Calculated density of states near the Fermi level and maximum atomic spin moment for crystals that contain manganese

The table lists density of states near the Fermi level and maximum atomic spin moment for 13 crystals that contain manganese. All values were calculated at the TPSS level with VASP. Crystal structures were relaxed with PBEsol before these calculations.

| crystal | structure | DOS within 0.2 eV of the Fermi level (states/eV per atom) | max. spin moment of an atom (μB) |
|---|---|---|---|
| MnZnO2 | P3m1 | 0.10 | 4.40 |
| MnInO3 | P6_3/mmc | 0.17 | 3.54 |
| MnBeN2 | P6_3/mmc | 0.34 | 1.06 |
| MnHg2Sn2 | Fmmm | 0.35 | 1.23 |
| MnCu3 | Cmmm | 0.46 | 3.37 |
| MnPd2Ge | Heusler | 0.47 | 3.79 |
| MnIrSb | half-Heusler | 0.49 | 3.27 |
| CaMn2AsP | I4mm | 0.49 | 1.68 |
| MnSi | P2_13 | 0.53 | 1.03 |
| MnCoS2 | R-3m | 0.56 | 3.94 |
| MnHg2Pb2 | Fmmm | 0.56 | 3.08 |
| MnFeNi3Pd3 | P-4m2 | 0.65 | 3.60 |
| MnCoNi6 | Pmm2 | 1.11 | 3.19 |

Among the crystals listed, maximum atomic spin moment is largest for MnZnO2 and smallest for MnSi, with 4.40 μB and 1.03 μB respectively. No clear dependence of density of states near the Fermi level on maximum atomic spin moment is apparent in these data. With maximum atomic spin moment values of 3.54 μB and 3.60 μB, MnInO3 and MnFeNi3Pd3 are close in maximum atomic spin moment. Their density of states near the Fermi level differs clearly: 0.17 states/eV per atom against 0.65 states/eV per atom.